### Computed formation energy, electron–phonon coupling constant, basal-plane phonon-limited resistivity at 300 K and electron mean free path at 300 K for crystals of space group P-62m

For 13 crystals of space group P-62m, the table gives the formation energy, electron–phonon coupling constant, basal-plane phonon-limited resistivity at 300 K and electron mean free path at 300 K obtained from PBEsol calculations in the unnamed plane-wave code.

| crystal | formation energy (eV/atom) | electron–phonon coupling λ | basal-plane phonon-limited resistivity at 300 K (μΩ cm) | electron mean free path at 300 K (nm) |
|---|---|---|---|---|
| ZrTiGe | -0.83 | 0.19 | 83 | 6.72 |
| ScHf5 | -0.02 | 0.37 | 35 | 5.54 |
| Sc3Al3Ga2Pt | -0.88 | 0.15 | 37 | 11.91 |
| Ni2Ge | -0.36 | 0.21 | 16 | 12.11 |
| CoRu2 | 0.09 | 0.57 | 31 | 3.79 |
| Ni2Si | -0.62 | 0.20 | 15 | 12.82 |
| Al2Ni | -0.45 | 0.41 | 17 | 9.08 |
| TiCoSi | -0.86 | 0.42 | 155 | 2.03 |
| AlAu5 | -0.17 | 0.45 | 12 | 10.62 |
| AlAg5 | -0.07 | 0.23 | 6 | 22.23 |
| Pd2Si | -0.76 | 0.31 | 23 | 9.99 |
| Cu2Ge | 0.05 | 0.44 | 16 | 9.05 |
| NiRu2 | 0.11 | 0.49 | 27 | 3.27 |

At 0.11 eV/atom, the formation energy of NiRu2 is the highest in the set. That of Sc3Al3Ga2Pt, -0.88 eV/atom, is the lowest. Crystals with a higher formation energy mostly have a larger electron–phonon coupling constant as well. The tendency does not hold for Ni2Ge and TiCoSi. Of the two, Ni2Ge has the higher formation energy (-0.36 eV/atom against -0.86 eV/atom), while its electron–phonon coupling constant is smaller: 0.21 against 0.42. Averaged over the 3 crystals that contain silicon, the formation energy comes to -0.75 eV/atom. For the others the mean is -0.25 eV/atom.